**Table of band gaps for crystals that contain tellurium**

Below you find the band gaps of 7 crystals that contain tellurium. None of these values were measured. They were calculated with r2SCAN+D3(BJ) in VASP. The crystal structures were relaxed before these calculations. This was done with another method, r2SCAN. The average atomic mass is given for reference. It follows from the formula of each crystal.

```
crystal           mean atomic mass (u)  band gap (eV)
Zn2TeS (R3m)                     72.60           0.78
MgHgTe2 (P4/mmm)                120.02           0.00
Cu2HgSiTe4 (I-4)                108.27           0.49
ZnTe (P6_3mc)                    96.49           1.80
CuPbTe2 (P4/mmm)                131.49           0.00
Hg2TeS (R3m)                    140.21           0.00
Zn3TeSeS (Imm2)                  72.46           1.62
```

Compare Zn2TeS and Zn3TeSeS. Their mean atomic mass is almost the same, 72.60 u and 72.46 u. Their band gap is clearly different, 0.78 eV and 1.62 eV. A pattern appears when we sort by mean atomic mass. As the mean atomic mass becomes higher, the band gap mostly becomes smaller. Some crystals may break the pattern. The trend has exceptions, and ZnTe and Zn2TeS are one example. ZnTe has a higher mean atomic mass than Zn2TeS (96.49 u versus 72.60 u). Still, the band gap of ZnTe is larger (1.80 eV versus 0.78 eV). Let us compare averages. The 3 crystals that contain zinc have a mean band gap of 1.40 eV. The rest have a mean band gap of 0.12 eV.